This entry lists 6 crystals of space group Pnma together with their minimum direct gap and mean nearest-neighbour distance, which I obtained from r2SCAN+SOC calculations in the unnamed plane-wave code. Mean atomic masses follow from the formulas and are given here only for comparison.

```
crystal  minimum direct gap (eV)  mean nearest-neighbour distance (Å)  mean atomic mass (u)
PbF2                       4.627                                 2.40                  81.7
HfO2                       3.926                                 2.14                  70.2
PbCl2                      3.702                                 2.83                  92.7
TlAgSe                     0.815                                 2.85                 130.4
TlAgTe                     0.726                                 2.99                 146.6
TlAgS                      0.610                                 2.71                 114.8
```

- The largest mean nearest-neighbour distance here belongs to TlAgTe, at 2.99 Å. At the other end is HfO2, with 2.14 Å.
- Crystals with a higher mean atomic mass mostly have a larger mean nearest-neighbour distance as well, though not without exceptions.
- An exception I find is TlAgS, whose mean atomic mass (114.8 u) is higher than that of PbCl2 (92.7 u) while its mean nearest-neighbour distance (2.71 Å) is smaller than that of PbCl2 (2.83 Å).
- Along TlAgS 2.71 Å, TlAgSe 2.85 Å, TlAgTe 2.99 Å, each step down the group raises the mean nearest-neighbour distance.